Calculated gap between filled and empty levels and maximum atomic spin moment for point defects in crystals that contain germanium

We calculated the gap between filled and empty levels and maximum atomic spin moment of 13 point defects in crystals that contain germanium with r2SCAN+D3(BJ), using the unnamed code. The results are listed below. Structure relaxation was done separately, with r2SCAN, before these runs.

```
crystal    crystal structure                                     defect  gap between filled and empty levels (eV)  max. spin moment of an atom (μB)
MgSc2GeO6             P2_1/c                  N-doped, cell of 40 atoms                                       1.8                              0.61
Ge2SnO6                 C2/c                 Bi-doped, cell of 36 atoms                                       0.3                              0.18
GeSnSeS3                  P1                 Br-doped, cell of 36 atoms                                       0.6                              0.16
ZnCu2GeS4             Pmn2_1                 Cl-doped, cell of 32 atoms                                       0.4                              0.19
Ge3N4                   P31c                  S-doped, cell of 28 atoms                                       0.5                              0.14
MgGeSnO5                Amm2                  N-doped, cell of 48 atoms                                       2.0                              0.67
K2GeAs2                 Ibam               As vacancy, cell of 29 atoms                                       0.5                              0.13
SiGeO4                    C2           F interstitial, cell of 37 atoms                                       1.2                              0.48
ThGeO4              I4_1/amd                 La-doped, cell of 36 atoms                                       0.0                              0.08
Li2GeO3               Cmc2_1                  N-doped, cell of 36 atoms                                       1.5                              0.58
GeS2                    Fdd2                 In-doped, cell of 36 atoms                                       0.0                              0.10
Si3GeO8                   C2                 Sb-doped, cell of 48 atoms                                       1.3                              0.20
Ge2SiN4                   Cc  N vacancy (site 2 of 4), cell of 27 atoms                                       0.4                              0.10
```

Of all entries, N-doped MgGeSnO5 has the largest maximum atomic spin moment (0.67 μB) and La-doped ThGeO4 the smallest maximum atomic spin moment (0.08 μB). The gap between filled and empty levels and the maximum atomic spin moment tend to rise together: a larger gap between filled and empty levels usually comes with a larger maximum atomic spin moment.

The As vacancy in K2GeAs2 and Bi-doped Ge2SnO6 go against this tendency. The As vacancy in K2GeAs2 has the larger gap between filled and empty levels (0.5 eV against 0.3 eV), yet its maximum atomic spin moment is smaller: 0.13 μB against 0.18 μB. The same happens with Br-doped GeSnSeS3 and Cl-doped ZnCu2GeS4: Br-doped GeSnSeS3 has the larger gap between filled and empty levels, 0.6 eV versus 0.4 eV, while its maximum atomic spin moment, 0.16 μB, is smaller than that of Cl-doped ZnCu2GeS4, 0.19 μB.